Here we collect calculated elastic constant C12, minimum optical phonon frequency, elastic constant C11 and elastic constant C13 for 9 crystals of four elements. The calculations used SevenNet-l3i5 and were run in SevenNet 0.13.0.

```
crystal      structure  C12 (GPa)  min. optical phonon at Γ (cm⁻¹)  C11 (GPa)  C13 (GPa)
NdFeCoGe2        I-4m2         68                           115.90        192      95.00
MgCdSn2O6           R3        121                           110.01        250      75.26
ZrHf2TiN4         P4mm        215                            97.68        418     150.57
ZrHfAl4C5          R3m        106                            94.09        351      77.66
Zr3Al3PdRh2      P-62m        145                            82.57        192     125.87
Na4SrCS          P-6m2         61                            49.85         16      13.50
CdHg2Te2Se       I-4m2         21                            23.75         58      31.85
AlGaIn2S6        P-6m2         77                           -96.46        108      49.92
Mg3In2O5F2      I4/mmm        130                          -246.71        178      81.80
```

The minimum optical phonon frequency and the elastic constant C11 tend to go together in this table: a higher minimum optical phonon frequency usually comes with a higher elastic constant C11. The trend does not hold for Na4SrCS and Mg3In2O5F2. The minimum optical phonon frequency is 49.85 cm⁻¹ for Na4SrCS and -246.71 cm⁻¹ for Mg3In2O5F2, while the elastic constant C11 is 16 GPa and 178 GPa respectively, so the elastic constant C11 of Na4SrCS is lower. Looking at the minimum optical phonon frequency column, the largest value is 115.90 cm⁻¹ for NdFeCoGe2 and the smallest is -246.71 cm⁻¹ for Mg3In2O5F2. In the phonon table, negative frequencies are the usual way of writing imaginary ones. An imaginary frequency means the structure is not stable in this form.